**Computed elastic constant C44, elastic constant C12 and elastic constant C33 of crystals that contain lithium**

The table below lists elastic constant C44, elastic constant C12 and elastic constant C33 for 7 crystals that contain lithium, all calculated with SevenNet-0+D3(BJ) in SevenNet.

```
crystal    structure  C44 (GPa)  C12 (GPa)  C33 (GPa)
KNa4LiSb2       R-3m        7.4      18.25         28
LiBiO3           R-3       14.0      73.62         94
LiInO2      P4_12_12       24.2      61.03        111
Li3Cl2F       I4/mmm       26.0      14.87         49
BaLiGaF6       P-31c       31.0      33.21         79
LiTaO2      P6_3/mmc       36.9     209.36        255
LiTi2BiO6     P4/mmm       48.0     107.35        301
```

The highest elastic constant C12 in the table belongs to LiTaO2, at 209.36 GPa, and the lowest to Li3Cl2F, at 14.87 GPa. Sorting by elastic constant C12 mostly sorts by elastic constant C33 as well: crystals with a higher elastic constant C12 generally show a higher elastic constant C33.

The trend breaks for KNa4LiSb2 and Li3Cl2F. With 18.25 GPa against 14.87 GPa, the elastic constant C12 of KNa4LiSb2 is higher, while its elastic constant C33 of 28 GPa is lower than the 49 GPa of Li3Cl2F. Taking the 4 crystals that contain oxygen as one group, their mean elastic constant C12 is 112.84 GPa, while the rest of the table averages 22.11 GPa.